Band gaps for a set of crystals of space group Amm2 that contain oxygen

The following table gives calculated values for 11 crystals of space group Amm2 that contain oxygen: the band gaps, obtained with PW91 in SIESTA 5.4.2. These calculations use structures that had already been relaxed with PBEsol. Unlike the other columns, the mean atomic mass comes from the formula alone and was not calculated.

```
crystal,mean atomic mass (u),band gap (eV)
BaSrHf2O6,67.79,3.649
TiWO5,44.53,0.000
Sr2ZrTiO6,41.03,2.788
BaSrTi2O6,41.67,1.983
Zr3TiO8,37.46,2.790
BaSrZr2O6,50.34,3.221
Zr3SiO8,35.81,3.452
WSnO5,54.65,0.000
Li2NbSbO6,32.45,1.364
VWO5,44.97,0.000
Sr2ZrHfO6,54.09,3.555
```

Along the series BaSrTi2O6 1.983 eV, BaSrZr2O6 3.221 eV, BaSrHf2O6 3.649 eV, where one element moves down its group, the band gap rises at each step. In this table, the mean atomic mass and the band gap show no clear relation to each other. Although WSnO5 and Sr2ZrHfO6 are nearly equal in mean atomic mass, 54.65 u against 54.09 u, they differ clearly in band gap, 0.000 eV against 3.555 eV.